Computed formation energy, density and volume per atom for crystals that contain gallium

I've put the formation energy, density and volume per atom of 13 crystals that contain gallium into the table below. The figures come from PBEsol+D3(BJ) calculations run in GPAW. Just to be clear, the mean atomic masses are not computed results but are simply derived from the formulae.

\begin{tabular}{lrrrr}
\hline
crystal & formation energy (eV/atom) & density (g/cm³) & volume per atom (Å³) & mean atomic mass (u) \\
\hline
Al2GaInO6 (R3) & -2.45 & 5.75 & 9.7 & 33.45 \\
Al2GaB3As3N3 (P-62m) & -0.03 & 3.95 & 14.8 & 35.24 \\
GaAlP2 (R3m) & -0.43 & 3.28 & 20.1 & 39.66 \\
ZnGa2S4 (I-4) & -0.84 & 3.99 & 19.8 & 47.58 \\
SrAl2GaSi (P-3m1) & -0.22 & 3.60 & 22.1 & 47.88 \\
AlGa2SbP4 (P-4m2) & -0.07 & 3.89 & 22.0 & 51.51 \\
Ga3AsP2 (P-4m2) & -0.31 & 4.59 & 20.9 & 57.67 \\
AlGa2As2P (I-4m2) & -0.32 & 4.45 & 21.6 & 57.87 \\
GaAlAs2 (P3m1) & -0.30 & 4.58 & 22.4 & 61.64 \\
AlGaIn2AsP3 (Cm) & -0.26 & 4.50 & 22.8 & 61.77 \\
Ga4SbAsP2 (Amm2) & -0.21 & 4.97 & 22.4 & 67.19 \\
AlGaIn2As3P (Cm) & -0.22 & 5.03 & 24.0 & 72.76 \\
GaInAs2 (P3m1) & -0.17 & 5.60 & 24.8 & 83.60 \\
\hline
\end{tabular}

GaInAs2 has the largest volume per atom in the table, at 24.8 Å³, and Al2GaInO6 the smallest, at 9.7 Å³. If you compare two crystals, the one with the higher mean atomic mass usually has the larger volume per atom as well. Take Ga3AsP2 and SrAl2GaSi, which do not fit: the mean atomic mass of Ga3AsP2 is higher (57.67 u, against 47.88 u for SrAl2GaSi), whilst its volume per atom is smaller (20.9 Å³, against 22.1 Å³).